Table of band gap and electron affinity for single layers

This table holds band gap and electron affinity for 8 single layers. The values come from HSE06+D3(BJ) calculations run in VASP 6.6.1. All structures used here come from a prior relaxation with PBE+D3(BJ).

```
crystal  band gap (eV)  electron affinity (eV)
MgI2             4.596                   2.432
PbO              3.698                   1.733
CdI2             3.438                   3.520
GaSe             2.951                   3.394
InTe             2.347                   3.534
Bi2Te3           1.514                   4.229
As2Se3           1.233                   4.418
Sb2Te3           1.022                   4.079
```

The largest band gap in the table belongs to MgI2, at 4.596 eV. At the other end is Sb2Te3, with 1.022 eV. In most pairs, the crystal with the larger band gap has the smaller electron affinity. An exception appears with MgI2 (band gap 4.596 eV, electron affinity 2.432 eV) and PbO (band gap 3.698 eV, electron affinity 1.733 eV): the crystal with the larger band gap, MgI2, has the larger electron affinity. The 3 crystals that contain tellurium have a mean band gap of 1.628 eV. The others average 3.183 eV.